This memo covers 6 crystals of space group R-3m. Their volume per atom, density of states near the Fermi level and density were calculated with GPAW using PBEsol, and the results are tabulated below.

| crystal | volume per atom (Å³) | DOS within 0.2 eV of the Fermi level (states/eV per atom) | density (g/cm³) |
|---|---|---|---|
| Ca4Li2CdHg | 27.26 | 0.941 | 3.7 |
| Al2AsP | 17.05 | 0.319 | 3.9 |
| ZnPt | 14.33 | 0.512 | 15.1 |
| VPbO2 | 14.27 | 0.998 | 8.4 |
| Al4NiPtRu2 | 13.05 | 0.377 | 9.0 |
| FeRuBi2O6 | 12.63 | 0.336 | 8.8 |

Of the crystals listed, VPbO2 has the highest density of states near the Fermi level (0.998 states/eV per atom) and Al2AsP the lowest (0.319 states/eV per atom). Comparing density of states near the Fermi level with volume per atom across the table shows no obvious pattern. Whether each of these crystals can actually be prepared is not shown by such calculations, and some of them are purely hypothetical.